We calculated the minimum direct gap, density and effective electron mass of 7 crystals of three elements with WC in GPAW, and the results are listed below.

| crystal | structure | minimum direct gap (eV) | density (g/cm³) | electron mass (mₑ) |
|---|---|---|---|---|
| KSnAs | P6_3mc | 0.5 | 4.172 | 0.10 |
| AlGa4As5 | I-4 | 0.7 | 4.912 | 0.04 |
| K3BrO | Pm-3m | 1.0 | 2.556 | 0.36 |
| ScInN2 | P3m1 | 1.4 | 5.302 | 0.20 |
| RbNbO3 | cubic perovskite | 1.9 | 5.779 | 0.38 |
| SnSiO4 | Cmmm | 2.1 | 5.860 | 0.27 |
| MgCd2F6 | P-3m1 | 3.8 | 5.570 | 0.45 |

Of all the crystals in the table, SnSiO4 has the highest density at 5.860 g/cm³, while K3BrO has the lowest density at 2.556 g/cm³. On the whole, crystals with a larger minimum direct gap also have a higher density, though not every pair follows this. Not every crystal fits, though. K3BrO has a larger minimum direct gap than KSnAs (1.0 eV against 0.5 eV), yet a lower density (2.556 g/cm³ against 4.172 g/cm³).